# Calculated formation energy, mean nearest-neighbour distance, density and density of states near the Fermi level of crystals that contain silver

In the unnamed code, with r2SCAN, the formation energy, mean nearest-neighbour distance, density and density of states near the Fermi level were calculated for 9 crystals that contain silver, and the table reports the results.

| crystal | formation energy (eV/atom) | mean nearest-neighbour distance (Å) | density (g/cm³) | DOS within 0.2 eV of the Fermi level (states/eV per atom) |
|---|---|---|---|---|
| Cu2AgIr (I-4m2) | 0.323 | 2.63 | 12.979 | 0.597 |
| ZrAg5 (P4/mmm) | 0.001 | 2.90 | 9.658 | 0.476 |
| ZnAg (CsCl type) | −0.030 | 2.72 | 9.298 | 0.233 |
| CoAgSn2 (Pmn2_1) | 0.238 | 2.62 | 8.556 | 0.511 |
| Y4InAgHg2 (R-3m) | −0.543 | 3.15 | 8.008 | 0.747 |
| TiGa2Ag (I-4m2) | −0.147 | 2.73 | 7.540 | 0.662 |
| ScAg (CsCl type) | −0.288 | 2.96 | 6.378 | 0.712 |
| Cu2AgAsSe4 (I-42m) | −0.170 | 2.43 | 5.707 | 0.086 |
| Mg2ZnAg (Heusler) | −0.135 | 2.84 | 5.205 | 0.257 |

The formation energy and the density tend to rise together: crystals with a higher formation energy mostly show a higher density. With a formation energy of −0.135 eV/atom, Mg2ZnAg exceeds Y4InAgHg2 (−0.543 eV/atom) in this respect, yet the density of Mg2ZnAg, 5.205 g/cm³, is lower than that of Y4InAgHg2, 8.008 g/cm³. Of all entries, Cu2AgIr shows the highest formation energy and Y4InAgHg2 the lowest, with 0.323 eV/atom and −0.543 eV/atom respectively.